## Computed degree of spin polarisation near the Fermi level and density of states near the Fermi level for crystals of space group R-3m

This table gives calculated degree of spin polarisation near the Fermi level and density of states near the Fermi level for 10 crystals of space group R-3m. The calculations used PBEsol and were run in GPAW. No calculation was needed for the mean atomic mass. It is fixed by each formula.

| crystal | degree of spin polarisation (%) | mean atomic mass (u) | DOS within 0.2 eV of the Fermi level (states/eV per atom) |
|---|---|---|---|
| CrAl2FeCo4 | 94.2 | 49.7 | 0.6 |
| Fe2SeO | 41.9 | 51.7 | 0.9 |
| NaTiSe2 | 21.9 | 57.2 | 0.6 |
| Al2Fe3Mo3 | 7.6 | 63.7 | 0.7 |
| Fe2TeO | 50.3 | 63.8 | 0.8 |
| Ga2Fe3Mo3 | 20.3 | 74.4 | 0.7 |
| MnMo | 0.2 | 75.4 | 1.4 |
| In2Fe3Mo3 | 0.2 | 85.6 | 1.0 |
| MnPt | 16.4 | 125.0 | 1.1 |
| CoAgW4 | 3.2 | 150.4 | 1.0 |

Swapping one element for the next one down its group does not move the degree of spin polarisation near the Fermi level the same way each time: Al2Fe3Mo3 7.6 %, Ga2Fe3Mo3 20.3 %, In2Fe3Mo3 0.2 %. On the whole, the mean atomic mass drops as the degree of spin polarisation near the Fermi level rises, though not in every case.

The tendency does not hold for Fe2TeO and NaTiSe2. With 50.3 %, Fe2TeO has a higher degree of spin polarisation near the Fermi level than NaTiSe2 (21.9 %), while its mean atomic mass, 63.8 u, is higher than that of NaTiSe2 (57.2 u). Likewise, Ga2Fe3Mo3 has a higher degree of spin polarisation near the Fermi level than Al2Fe3Mo3, at 20.3 % against 7.6 %, and still a higher mean atomic mass, at 74.4 u against 63.7 u.